The following 14 films that contain nitrogen were calculated with PBEsol in Quantum ESPRESSO. The table gives their electron affinity, band gap, mean nearest-neighbour distance and ionisation energy.

\begin{tabular}{lrrrrrr}
\hline
crystal & crystal structure & film & electron affinity (eV) & band gap (eV) & mean nearest-neighbour distance (Å) & ionisation energy (eV) \\
\hline
CdCN2(110) & I-42d & 6.9 Å & 3.5 & 2.520 & 1.448 & 6.03 \\
BN(110) & zinc blende & 7.6 Å & 4.3 & 2.373 & 1.510 & 6.63 \\
Si3N4(0001) & – & 7 Å, N at the surface & 3.9 & 1.928 & 1.681 & 5.82 \\
AlN(110) & zinc blende & 6.2 Å & 3.3 & 2.504 & 1.825 & 5.81 \\
GaAl3N4(010) & Cm & 6.3 Å & 3.4 & 2.538 & 1.832 & 5.91 \\
Zn2NCl(010) & Pna2\_1 & 3.6 Å & 3.8 & 1.945 & 1.929 & 5.75 \\
ZrNF(110) & half-Heusler & 3.6 Å & 2.1 & 3.545 & 2.044 & 5.68 \\
Sc2GaN3(10-10) & P-3m1 & 10.8 Å & 3.3 & 1.081 & 2.047 & 4.35 \\
Hf2AgN3(11-20) & R-3m & 4.9 Å & 3.8 & 0.243 & 2.060 & 4.04 \\
Sc3AlInN5(010) & Cm & 8.9 Å & 2.6 & 1.526 & 2.127 & 4.13 \\
YSc4N5(110) & I4/mmm & 4.6 Å & 2.8 & 0.209 & 2.131 & 3.00 \\
Sr3AlN3(0001) & P6\_3/m & 8.0 Å & 2.8 & 0.634 & 2.156 & 3.44 \\
In3AsPN(11-20) & P3m1 & 4.0 Å & 3.8 & 1.549 & 2.297 & 5.39 \\
In4AsP2N(11-20) & R3m & 6.1 Å & 4.5 & 0.569 & 2.384 & 5.05 \\
\hline
\end{tabular}

The ionisation energy mostly increases along with the band gap, with some exceptions. One exception is ZrNF(110) compared with BN(110). Its band gap of 3.545 eV exceeds the 2.373 eV of BN(110), while its ionisation energy of 5.68 eV is lower than the 6.63 eV of BN(110). Likewise, Sc3AlInN5(010) has a larger band gap than In4AsP2N(11-20) (1.526 eV and 0.569 eV), while its ionisation energy of 4.13 eV is lower than the 5.05 eV found for In4AsP2N(11-20). The band gap ranges from 0.209 eV for YSc4N5(110) to 3.545 eV for ZrNF(110).